The following table gives the calculated density, formation energy and mean nearest-neighbour distance of 17 crystals that contain titanium. The calculations were carried out with PBEsol in VASP 6.6.1.

\begin{tabular}{lrrrr}
\hline
crystal & structure & density (g/cm³) & formation energy (eV/atom) & mean nearest-neighbour distance (Å) \\
\hline
ScTiO3 & R3m & 4.0 & -2.9804 & 1.9513 \\
TiNb3O8 & Immm & 5.5 & -2.7734 & 2.0007 \\
LaTiTeO2 & P4/mmm & 6.3 & -1.9014 & 2.3588 \\
ZrTi3N4 & Imma & 6.0 & -1.8975 & 2.1023 \\
Ti2NbCN2 & I4/mmm & 6.4 & -1.4697 & 2.1138 \\
ZrHfTi2Se8 & P422 & 6.2 & -0.9472 & 2.5135 \\
TiSe2 & P4\_2/nmc & 5.5 & -0.7889 & 2.5475 \\
Hf2TiIrSi4 & Pm & 9.6 & -0.6594 & 2.5057 \\
TiAlCoNi & P4mm & 6.5 & -0.5388 & 2.4875 \\
LuTiRu2 & Heusler & 11.1 & -0.4864 & 2.7404 \\
TiCoTe4 & P2/m & 7.1 & -0.3871 & 2.5972 \\
TiNiSi4 & P2/c & 4.6 & -0.3823 & 2.4128 \\
TiAlPt4 & F-43m & 14.6 & -0.3809 & 2.7315 \\
TiCo3 & Cu3Au type & 8.4 & -0.2851 & 2.5047 \\
TiTa6 & R-3 & 15.4 & 0.0274 & 2.8203 \\
TiNb & I4\_1/amd & 6.9 & 0.0316 & 2.7983 \\
ZrTiTa12 & R-3 & 15.4 & 0.0479 & 2.8201 \\
\hline
\end{tabular}

At one end of the range lies TiTa6, with a mean nearest-neighbour distance of 2.8203 Å, and at the other end lies ScTiO3, with a mean nearest-neighbour distance of 1.9513 Å. The formation energy and the mean nearest-neighbour distance are broadly related in the same sense, a higher formation energy usually going with a larger mean nearest-neighbour distance. The tendency does not hold for TiNiSi4 and TiSe2. Here TiNiSi4 has the higher formation energy (−0.3823 eV/atom, against −0.7889 eV/atom for TiSe2), but its mean nearest-neighbour distance, 2.4128 Å, is smaller than the 2.5475 Å found for TiSe2.